The values in the table were obtained from AM05 calculations in Quantum ESPRESSO and cover the density of states near the Fermi level and Fermi velocity of 7 crystals of space group P-3m1. The calculations started from crystal structures that had been relaxed with PBEsol. The mean atomic mass in the table was not a result of the calculations but followed from the formula of each crystal.

| crystal | DOS within 0.2 eV of the Fermi level (states/eV per atom) | mean Fermi velocity (×10⁵ m/s) | mean atomic mass (u) |
|---|---|---|---|
| HfCrSb2 | 0.6 | 3.480 | 118.5 |
| CrCoTe2 | 0.8 | 2.804 | 91.5 |
| CrNiTe2 | 0.7 | 3.876 | 91.5 |
| CrFeTe2 | 0.5 | 3.685 | 90.8 |
| MnCrTe2 | 0.6 | 3.197 | 90.5 |
| WMoN2 | 0.4 | 7.447 | 77.0 |
| TiMoN2 | 0.3 | 3.726 | 43.0 |

The highest density of states near the Fermi level in the table was found for CrCoTe2 (0.8 states/eV per atom), the lowest density of states near the Fermi level for TiMoN2 (0.3 states/eV per atom). Crystals with a higher density of states near the Fermi level mostly had a higher mean atomic mass as well. Comparing CrCoTe2 with HfCrSb2 went against the tendency: the density of states near the Fermi level of CrCoTe2 was higher (0.8 states/eV per atom against 0.6 states/eV per atom), yet its mean atomic mass was lower (91.5 u against 118.5 u). We compared the 4 crystals that contain tellurium with the rest: their mean density of states near the Fermi level was 0.7 states/eV per atom, compared with 0.4 states/eV per atom for the others.